Band gaps in crystals that contain arsenic, calculated values

Values of band gaps for 20 crystals that contain arsenic. They were calculated in CP2K 2026.2 with PBE+D3. Geometries were not relaxed here. They were taken from a relaxation with PBEsol. Mean atomic mass does not depend on the calculations. The formula fixes it. These calculations do not show whether all of these crystals can be made. Some exist only on paper.

```
crystal	structure	mean atomic mass (u)	band gap (eV)
Al2AsP	R3m	39.96	1.459
Al3As2P	Cc	43.63	1.483
Cd2As2O7	Fd-3m	44.24	0.000
Ca4As2O	I4/mmm	46.59	1.213
GaAl3As4	Amm2	56.29	1.115
Al6GaInAs8	Imm2	59.11	1.033
Al5In2As7	I-4m2	63.50	1.109
Ga3AlAs4	P3m1	66.98	0.611
GaInAsN	P3m1	68.37	0.000
AlGa7As8	P-4m2	69.65	0.623
GaAs	wurtzite	72.32	0.356
AlGa3SbAs3	P3m1	72.83	0.000
AlGaSbAs	P3m1	73.35	0.000
GaIn3As2N2	P-4m2	74.01	0.000
GaIn5As2P4	P1	76.46	0.443
In5As2P3	I-4m2	81.69	0.211
GaIn2As3	Imm2	87.35	0.000
Ga4InSb3As2	R3m	90.88	0.000
CdAs	Pbca	93.67	0.185
In4SbAs3	I-42m	100.73	0.000
```

A higher mean atomic mass mostly goes with a smaller band gap in this table. An example that breaks the trend is GaIn5As2P4, whose mean atomic mass of 76.46 u is higher than the 44.24 u of Cd2As2O7, but whose band gap of 0.443 eV is larger than the 0.000 eV of Cd2As2O7.